For 11 crystals that contain selenium, the maximum zone-centre phonon frequency without LO shift and volume per atom were calculated in the unnamed plane-wave code at the rVV10 level and are listed in the table. Only the mean atomic mass is not a calculated value. It is derived from the formula.

| crystal | structure | max. phonon at Γ, no LO shift (cm⁻¹) | volume per atom (Å³) | mean atomic mass (u) |
|---|---|---|---|---|
| Al2Se5 | C2/m | 425.81 | 25.70 | 64 |
| Cr2SiGeSe6 | R3 | 428.78 | 22.90 | 68 |
| ZnCoSe2 | P-4m2 | 232.40 | 21.68 | 71 |
| HfTiSe2S2 | P2/m | 310.34 | 22.76 | 75 |
| In2SeS | R3m | 259.68 | 28.89 | 85 |
| Mo4Te3Se3S2 | P3m1 | 391.35 | 22.39 | 89 |
| HfSeS | P3m1 | 290.28 | 24.22 | 97 |
| GeSnTeSe | R3m | 163.08 | 29.27 | 99 |
| GeBi2Se4 | R3m | 188.42 | 29.08 | 115 |
| HgSnSe2 | P-6m2 | 171.97 | 35.68 | 119 |
| Pb4Te2SeS | Pm | 180.04 | 33.27 | 149 |

There is a general tendency for the mean atomic mass to be higher in crystals where the volume per atom is larger. An exception appears with Al2Se5, whose volume per atom of 25.70 Å³ exceeds that of Mo4Te3Se3S2 (22.39 Å³). Its mean atomic mass, 64 u, is nevertheless lower than that of Mo4Te3Se3S2, 89 u. Of all entries, HgSnSe2 reaches the largest volume per atom with 35.68 Å³, while ZnCoSe2 stays at 21.68 Å³, the smallest value listed. A calculated structure is not proof that a crystal can be made. Several of the crystals here are known only from calculations.